Below are calculated values of the maximum gap near the Fermi level, change in volume per atom and distance to the site's neighbours for 6 point defects in crystals that contain gallium, obtained with MS2 in GPAW 26.7.0.

| crystal | crystal structure | defect | max. gap near the Fermi level (eV) | change in volume (%) | mean distance to neighbours (Å) |
|---|---|---|---|---|---|
| GaIn2P3 | I-4m2 | S-doped, cell of 30 atoms | 1.106 | 0.881 | 2.61 |
| Ga3Sb2As | Imm2 | Si-doped, cell of 30 atoms | 0.256 | 0.249 | 2.52 |
| Ga3InAs4 | P-43m | 25% Si | 0.422 | -0.724 | 2.47 |
| Ga3AsP2 | P3m1 | Si-doped, cell of 24 atoms | 1.430 | 0.726 | 2.40 |
| Al3Ga3InP7 | Cm | 16.7% Ge | 1.513 | -0.059 | 2.38 |
| GaN | wurtzite | Se-doped, cell of 36 atoms | 1.409 | 4.859 | 2.37 |

There is a general tendency for the maximum gap near the Fermi level to be smaller where the distance to the site's neighbours is larger. A counterexample is S-doped GaIn2P3, whose distance to the site's neighbours (2.61 Å) is larger than that of Si-doped Ga3Sb2As (2.52 Å) but whose maximum gap near the Fermi level (1.106 eV) is larger than the value for Si-doped Ga3Sb2As (0.256 eV). Of all the crystals listed, S-doped GaIn2P3 has the largest distance to the site's neighbours (2.61 Å) and Se-doped GaN the smallest (2.37 Å).